**Table: minimum direct gap and density of crystals of space group C2/m**

Calculations with r2SCAN in VASP gave the minimum direct gap and density listed here. The table holds 9 crystals of space group C2/m.

| crystal | minimum direct gap (eV) | density (g/cm³) |
|---|---|---|
| BiS2 | 1.602 | 6.052 |
| Ba2SrCaLi4Bi4 | 0.978 | 5.772 |
| Ta8Ag2O21 | 2.636 | 9.444 |
| NbCuS3 | 0.471 | 4.077 |
| Mg2Ge3O8 | 4.381 | 4.870 |
| Pb5Se3S2 | 0.677 | 7.841 |
| Li5TaO5 | 4.360 | 4.629 |
| NaCu7O4 | 1.072 | 5.410 |
| Sn2OF5 | 2.994 | 5.053 |

The highest density in the table belongs to Ta8Ag2O21. The lowest belongs to NbCuS3. Knowing the density of a crystal here does not help to guess its minimum direct gap.